## Crystals of space group P-43m: mean nearest-neighbour distance, elastic constant C44 and elastic constant C11

For 13 crystals of space group P-43m we compute the mean nearest-neighbour distance, elastic constant C44 and elastic constant C11 with PET-OMAD-S, using UPET, and collect the results in the table below. Unlike the other columns, the mean atomic mass requires no calculation, since the formula determines it.

\begin{tabular}{lrrrr}
\hline
crystal & mean nearest-neighbour distance (Å) & C44 (GPa) & C11 (GPa) & mean atomic mass (u) \\
\hline
HfNb3C4 & 2.09 & 71.64 & 247.3 & 63.16 \\
Mg3Sb2As4 & 2.72 & 0.20 & 56.4 & 68.46 \\
Mg3Cu3As4 & 2.49 & 8.98 & 84.2 & 56.32 \\
In4SbP3 & 2.60 & 36.28 & 81.1 & 84.25 \\
HfW3C4 & 2.03 & 29.26 & 301.3 & 97.26 \\
HfTi3C4 & 2.05 & 61.69 & 203.2 & 46.27 \\
Al4SbP3 & 2.42 & 47.53 & 105.7 & 40.33 \\
Ga4SbP3 & 2.41 & 52.03 & 106.9 & 61.70 \\
In7CuAu4 & 2.76 & 8.68 & 88.5 & 137.93 \\
InB3N4 & 1.71 & 179.49 & 439.9 & 25.41 \\
B4SbP3 & 2.01 & 129.22 & 251.7 & 32.24 \\
Sc3GaN4 & 2.03 & 66.04 & 191.2 & 32.58 \\
Ge7Sn & 2.49 & 41.97 & 91.5 & 78.39 \\
\hline
\end{tabular}

On the whole, the mean nearest-neighbour distance falls as the elastic constant C11 rises, although the trend admits exceptions. HfNb3C4 and Sc3GaN4 depart from the trend. With an elastic constant C11 of 247.3 GPa, HfNb3C4 exceeds Sc3GaN4 (191.2 GPa), yet the mean nearest-neighbour distance of HfNb3C4, 2.09 Å, is larger than that of Sc3GaN4, 2.03 Å.

In7CuAu4 and In4SbP3 form a further exception. In7CuAu4 has the higher elastic constant C11 (88.5 GPa against 81.1 GPa), but its mean nearest-neighbour distance of 2.76 Å is larger than the 2.60 Å of In4SbP3. We find no steady trend in the elastic constant C11 when a single element moves down its group: B4SbP3 251.7 GPa, Al4SbP3 105.7 GPa, Ga4SbP3 106.9 GPa, In4SbP3 81.1 GPa.